# Calculated layer spacing and mean nearest-neighbour distance of sheets that contain nitrogen

The table lists the layer spacing and mean nearest-neighbour distance of 14 sheets that contain nitrogen, as calculated with PET-OMat-S+D3(BJ) in UPET.

| crystal | form | layer spacing (Å) | mean nearest-neighbour distance (Å) |
|---|---|---|---|
| HfIN | 3 layers | 10.3929 | 2.440 |
| ZrBrN | parallel, Br over N | 9.7518 | 2.390 |
| HfBrN | 3 layers | 9.7454 | 2.371 |
| Zr2BrN2Cl | 2 layers | 9.4582 | 2.363 |
| Hf2BrN2Cl | 3 layers | 9.4609 | 2.344 |
| ZrHfN2Cl2 | 2 layers | 9.1826 | 2.321 |
| ZrSnN2Cl2 | 2 layers | 9.4384 | 2.314 |
| HfNCl | 2 layers | 8.0167 | 2.279 |
| Ti2BrN2Cl | 3 layers | 9.1956 | 2.227 |
| TiBrN | 2 layers | 8.2507 | 2.203 |
| ZrTi3N4Cl4 | 2 layers | 7.8159 | 2.166 |
| Ti4BrN4Cl3 | 2 layers | 7.8979 | 2.162 |
| Zn2NCl | 2 layers | 6.4724 | 2.055 |
| SiPbN2 | 3 layers | 7.1067 | 1.891 |

- A tendency is seen for the mean nearest-neighbour distance to rise with the layer spacing: a larger layer spacing mostly goes with a larger mean nearest-neighbour distance.
- An exception is found in Hf2BrN2Cl and Zr2BrN2Cl: the layer spacing of Hf2BrN2Cl is larger (9.4609 Å against 9.4582 Å), yet its mean nearest-neighbour distance is smaller (2.344 Å against 2.363 Å).
- The mean nearest-neighbour distance ranges from 1.891 Å for SiPbN2 to 2.440 Å for HfIN.